# Crystals that contain tellurium: calculated effective hole mass, effective electron mass and volume per atom

We calculated effective hole mass, effective electron mass and volume per atom for 12 crystals that contain tellurium. The method was r2SCAN, and the program was VASP 6.6.1.

| crystal | hole mass (mₑ) | electron mass (mₑ) | volume per atom (Å³) |
|---|---|---|---|
| CdPbTe2 (R3m) | 0.5 | 0.432 | 40.98 |
| GePb3Te4 (R3m) | 0.6 | 0.185 | 34.16 |
| Pb2Sb2Te3S2 (Cm) | 0.2 | 0.268 | 33.89 |
| Cd5Te3Se2 (R3m) | 0.2 | 0.088 | 32.71 |
| ZnCd2Te2Se (I-4m2) | 0.2 | 0.095 | 30.89 |
| Cd4TeSe3 (P-43m) | 0.2 | 0.088 | 30.43 |
| Zn3HgTe4 (P3m1) | 0.2 | 0.080 | 30.24 |
| Zn3Cd3Te4Se2 (Pm) | 0.2 | 0.106 | 29.64 |
| GeSnTeSe (Cm) | 0.3 | 0.176 | 28.36 |
| MgZn5TeSe3S2 (Pm) | 0.4 | 0.158 | 23.10 |
| BeTe (zinc blende) | 0.3 | 0.357 | 22.70 |
| Na2Cu2TeSe (P4mm) | 0.3 | 0.132 | 20.63 |

CdPbTe2 has the largest volume per atom in the table, at 40.98 Å³. Na2Cu2TeSe has the smallest, at 20.63 Å³. Between the volume per atom and the effective electron mass, this table shows no clear connection.